# Sheets that contain tellurium: effective hole mass, electron affinity and band gap

The table below lists the effective hole mass, electron affinity and band gap of 13 sheets that contain tellurium, all calculated with r2SCAN+D3(BJ) in VASP.

| crystal | form | hole mass (mₑ) | electron affinity (eV) | band gap (eV) |
|---|---|---|---|---|
| InTe | single layer | 3.29 | 3.72 | 1.9 |
| Mo2TeSe2S | 2 layers | 1.83 | 4.13 | 1.3 |
| BiSb5Te9 | single layer | 0.48 | 4.21 | 0.9 |
| GaTeCl | 3 layers | 0.34 | 4.22 | 2.6 |
| Bi2Sb2Te5S | single layer | 0.46 | 4.34 | 0.9 |
| TiGeTe6 | single layer | 0.14 | 4.35 | 0.6 |
| InSiTe3 | single layer | 0.34 | 4.35 | 1.1 |
| Bi2Te3 | 3 layers | 0.42 | 4.39 | 0.8 |
| Bi2Te2S | single layer | 0.35 | 4.42 | 1.2 |
| CrGeTe3 | single layer | 0.21 | 4.44 | 0.7 |
| BiSbTe2Se | 3 layers | 1.21 | 4.46 | 0.6 |
| ZrHf2Te2S4 | single layer | 0.25 | 5.02 | 0.8 |
| HgPbTe2 | 2 layers | 0.74 | 5.17 | 0.3 |

At the top end of the electron affinity range sits HgPbTe2 with 5.17 eV, and at the bottom end sits InTe with 3.72 eV. Crystals with a larger electron affinity tend to have a smaller band gap, though there are exceptions. Exceptions exist. Take ZrHf2Te2S4: its electron affinity, 5.02 eV, is larger than that of TiGeTe6, 4.35 eV. Yet its band gap, 0.8 eV, is larger than that of TiGeTe6, 0.6 eV. BiSb5Te9 and GaTeCl have nearly the same electron affinity (4.21 eV and 4.22 eV), but their band gap differs clearly: 0.9 eV against 2.6 eV.